Please find below the mean nearest-neighbour distance, elastic constant C12 and elastic constant C44 of 9 crystals that contain germanium, which I calculated with PET-OMAD-S in UPET 0.3.1.

| crystal | structure | mean nearest-neighbour distance (Å) | C12 (GPa) | C44 (GPa) |
|---|---|---|---|---|
| Sc3Ge2Cl | P-3m1 | 2.678 | 39.33 | 27 |
| CaPd2Ge2 | I4/mmm | 2.641 | 47.39 | 34 |
| LiPd2Ge | Heusler | 2.589 | 135.08 | 71 |
| TiTaV2Ge2 | P4mm | 2.559 | 202.34 | 69 |
| TaPt6SiGe | P-6 | 2.525 | 204.54 | 74 |
| Ge11Sn3 | R3m | 2.503 | 35.09 | 26 |
| Ge3SnSe2S6 | R-3m | 2.455 | 26.76 | 27 |
| Cd2SiGeAs4 | I-4 | 2.444 | 49.89 | 37 |
| Si6GeC7 | R3m | 1.893 | 109.05 | 144 |

In the table, TaPt6SiGe has the highest elastic constant C12 and Ge3SnSe2S6 the lowest elastic constant C12, with values of 204.54 GPa and 26.76 GPa respectively. The elastic constant C44 and the elastic constant C12 tend to rise together: crystals with a higher elastic constant C44 mostly show a higher elastic constant C12. An exception can be seen in Si6GeC7, whose elastic constant C44 (144 GPa) is higher than that of TiTaV2Ge2 (69 GPa), while its elastic constant C12 (109.05 GPa) is lower than that of TiTaV2Ge2 (202.34 GPa).